Crystals that contain selenium: band gaps

This table collects 9 crystals that contain selenium together with their band gaps. The values come from calculations with LDA, run in GPAW. Before these calculations, the crystal structures had been relaxed with a different method, PBEsol. One column is different from the rest: the mean atomic mass follows from the formula and is not a calculated result.

\begin{tabular}{lrrr}
\hline
crystal & structure & band gap (eV) & mean atomic mass (u) \\
\hline
K3NaTeSeO6 & P3 & 3.827 & 37 \\
SiSnSe2S2 & C2 & 1.489 & 61 \\
ZnSe & P6\_3mc & 1.173 & 72 \\
VCu3Se4 & P-43m & 0.793 & 70 \\
LaInTeSe & R3m & 0.570 & 115 \\
CdPbSeS & R3m & 0.416 & 108 \\
GaAgTeSe & Cm & 0.000 & 96 \\
Pb2TeSe & Pmma & 0.000 & 155 \\
InSe & rock salt & 0.000 & 97 \\
\hline
\end{tabular}

There is a tendency here: a larger band gap usually goes along with a lower mean atomic mass. Here is one case that does not fit: the band gap is 0.570 eV for LaInTeSe and 0.000 eV for GaAgTeSe, while the mean atomic mass is 115 u for LaInTeSe and 96 u for GaAgTeSe, so LaInTeSe has the higher mean atomic mass of the two. With LDA, calculated band gaps are usually smaller than the measured ones. One caution: these calculations can't show whether every crystal here can be made. Some are only known on paper.